The following table covers 6 crystals of three elements. Their density of states near the Fermi level, net spin moment per atom and degree of spin polarisation near the Fermi level are not measured values but results of LDA calculations that I carried out with FLEUR. I took the structures from an earlier relaxation with r2SCAN.

```
crystal	structure	DOS within 0.2 eV of the Fermi level (states/eV per atom)	net moment per atom (μB)	degree of spin polarisation (%)
Co2NiPt	Pmmm	1.2	1.101	68.59
Fe2NiPt5	I4/mmm	1.2	1.080	53.97
TaCrN2	P4/mmm	0.5	0.584	3.06
CoPtMo2	P3m1	1.1	0.165	6.25
CoNiSe2	R-3m	1.0	0.133	53.05
TaVN2	P4/mmm	0.8	0.095	10.54
```

The 3 crystals that contain platinum have a mean density of states near the Fermi level of 1.2 states/eV per atom, and the others one of 0.8 states/eV per atom. As a tendency, the density of states near the Fermi level and the degree of spin polarisation near the Fermi level rise together: the crystals whose density of states near the Fermi level is higher are mostly those whose degree of spin polarisation near the Fermi level is higher. The tendency does not hold for CoPtMo2 and CoNiSe2. The density of states near the Fermi level is 1.1 states/eV per atom for CoPtMo2 and 1.0 states/eV per atom for CoNiSe2, so it is higher for CoPtMo2, whereas the degree of spin polarisation near the Fermi level of CoPtMo2 (6.25 %) is lower than that of CoNiSe2 (53.05 %).